The electron affinity, minimum direct gap and ionisation energy of films with (110) faces, as calculated

For 8 films with (110) faces, I calculated the electron affinity, minimum direct gap and ionisation energy with rSCAN in GPAW 26.7.0, and the results are in the table below. The crystal structures were relaxed with PBE before these calculations.

| crystal | crystal structure | film | electron affinity (eV) | minimum direct gap (eV) | ionisation energy (eV) |
|---|---|---|---|---|---|
| Li2Zn3InN3(110) | – | 10 Å, In at the surface | 3.31 | 1.078 | 4.38 |
| GaSb(110) | – | 13 Å, Sb at the surface | 4.15 | 0.815 | 4.78 |
| Ga3Sb2As(110) | – | 13 Å, As at the surface | 4.25 | 0.650 | 4.88 |
| AlSb(110) | zinc blende | 17.6 Å | 4.18 | 1.551 | 5.12 |
| GaAs(110) | zinc blende | 22.4 Å | 4.31 | 0.915 | 5.22 |
| SiC(110) | zinc blende | 18.6 Å, H-capped | 3.32 | 2.012 | 5.31 |
| ZnTe(110) | zinc blende | 10.9 Å | 3.47 | 2.051 | 5.52 |
| BP(110) | zinc blende | 6.4 Å | 5.16 | 1.798 | 6.04 |

BP(110) has the highest ionisation energy in the table, at 6.04 eV, and Li2Zn3InN3(110) the lowest, at 4.38 eV. There is a tendency for a larger minimum direct gap to come with a higher ionisation energy. Compare Li2Zn3InN3(110) with Ga3Sb2As(110). The minimum direct gap of Li2Zn3InN3(110) is larger (1.078 eV against 0.650 eV), and still its ionisation energy of 4.38 eV is lower than that of Ga3Sb2As(110), which is 4.88 eV.